The following table collects calculated mean nearest-neighbour distance and surface energy for 11 films with (001) faces that contain tin. We obtain them with PET-OMat-S in UPET.

\begin{tabular}{lrrrr}
\hline
crystal & crystal structure & film & mean nearest-neighbour distance (Å) & surface energy (J/m²) \\
\hline
SnO2(001) & P4\_2/mnm & 8.0 Å & 2.03 & 1.85 \\
Si2SnO6(001) & C2/c & 10.2 Å & 1.69 & 1.57 \\
Ni3Sn2(001) & Pnma & 16.4 Å & 2.54 & 1.18 \\
Ni3Ag2Sn2(001) & C2/m & 5.1 Å & 2.51 & 1.04 \\
Ni3Sn4(001) & C2/m & 10.2 Å & 2.57 & 0.84 \\
CuAuSn(001) & I4/mmm & 12.8 Å & 2.75 & 0.63 \\
Mg2AgSn2(001) & I4\_1/amd & 10.5 Å & 2.86 & 0.55 \\
Sn(001) & I4\_1/amd & 11.1 Å & 3.04 & 0.38 \\
HfSnSe4(001) & I4\_1/a & 3.4 Å & 2.62 & 0.33 \\
SnSb(001) & rock salt & 15.5 Å & 3.02 & 0.23 \\
SnSe(001) & rock salt & 6.0 Å & 2.73 & 0.05 \\
\hline
\end{tabular}

The mean nearest-neighbour distance and the surface energy tend to move in opposite directions: a larger mean nearest-neighbour distance usually comes with a lower surface energy. Compare Sn(001) with SnSe(001): the mean nearest-neighbour distance is 3.04 Å for Sn(001) and 2.73 Å for SnSe(001), while the surface energy is 0.38 J/m² and 0.05 J/m². So the crystal with the larger mean nearest-neighbour distance here has the higher surface energy. The lowest surface energy belongs to SnSe(001) (0.05 J/m²), the highest surface energy to SnO2(001) (1.85 J/m²).